The band gaps given here for 15 crystals of three elements were obtained by calculation, with PBE+D3(BJ) as the method and CP2K 2026.2 as the code. A prior relaxation with LDA provided the crystal structures on which these calculations are based. Unlike the other columns, the mean atomic mass comes from the formula of each crystal rather than from the calculations.

```
crystal,structure,band gap (eV),mean atomic mass (u)
AgAu2Sn,P-6m2,0.00,155.13
GaAgO2,P3m1,0.00,52.40
LaAlO3,R-3c,3.94,42.78
ZnGeN2,Pna2_1,2.12,41.51
GaCuO2,P3m1,0.00,41.32
MgZn3O4,P3m1,1.25,35.56
MgZn3O4,Cm,1.37,35.56
NaGaO2,P3m1,0.26,31.18
Al5GaN6,P31m,4.03,24.06
Si3GeO8,C2/m,4.01,23.74
Li2CuO2,C2/m,0.24,21.88
Li2CuO2,C2/c,0.00,21.88
Li2CuO2,Imm2,0.00,21.88
Li2CuO2,Immm,1.27,21.88
LiSi2N3,Cmc2_1,5.39,17.52
```

No clear connection between the mean atomic mass and the band gap can be seen in these results. A mean band gap of 3.85 eV is found for the 3 crystals that contain nitrogen, and one of 1.03 eV for the remaining crystals.